## Maximum gap near the Fermi level, distance to the site's neighbours and change in volume per atom for a set of point defects in crystals that contain silicon

The table below lists the maximum gap near the Fermi level, distance to the site's neighbours and change in volume per atom of 11 point defects in crystals that contain silicon, calculated with LDA in CP2K 2026.2.

| crystal | crystal structure | defect | max. gap near the Fermi level (eV) | mean distance to neighbours (Å) | change in volume (%) |
|---|---|---|---|---|---|
| SiGe | wurtzite | B-doped, cell of 36 atoms | 0.35 | 2.1044 | -2.37 |
| SiGe4 | C2/m | 16.7% As | 0.33 | 2.4734 | 0.98 |
| SiSe2 | Ibam | Al-doped, cell of 36 atoms | 1.31 | 2.3784 | -0.41 |
| Si3Ge2 | R-3m | P-doped, cell of 30 atoms | 0.43 | 2.3744 | -0.29 |
| SiGe6 | Cm | Ga-doped, cell of 28 atoms | 0.23 | 2.4017 | 0.12 |
| Si7Ge3 | Cm | B-doped, cell of 30 atoms | 0.54 | 2.0457 | -3.13 |
| Si7Ge | Pmm2 | As-doped, cell of 32 atoms | 0.33 | 2.4060 | -0.29 |
| SiGe2 | I-4m2 | Sn-doped, cell of 30 atoms | 0.45 | 2.5440 | 1.49 |
| Si7SnC8 | Cm | 6.25% N | 1.34 | 1.9589 | -0.32 |
| Si3Ge3N8 | Pm | O-doped, cell of 28 atoms | 3.17 | 1.8353 | 1.29 |
| SiC | wurtzite | Sb-doped, cell of 36 atoms | 2.21 | 2.0681 | 2.74 |

The smallest maximum gap near the Fermi level is obtained for Ga-doped SiGe6 (0.23 eV) and the largest maximum gap near the Fermi level for O-doped Si3Ge3N8 (3.17 eV). Distance to the site's neighbours and maximum gap near the Fermi level run roughly against each other: the crystals with a larger distance to the site's neighbours mostly have a smaller maximum gap near the Fermi level. A counterexample is given by Sn-doped SiGe2 and Ga-doped SiGe6. Although Sn-doped SiGe2 has the larger distance to the site's neighbours (2.5440 Å against 2.4017 Å), a larger maximum gap near the Fermi level is obtained for it (0.45 eV against 0.23 eV). Although the distance to the site's neighbours is nearly equal for B-doped Si7Ge3 (2.0457 Å) and Sb-doped SiC (2.0681 Å), their maximum gap near the Fermi level differs clearly: 0.54 eV against 2.21 eV.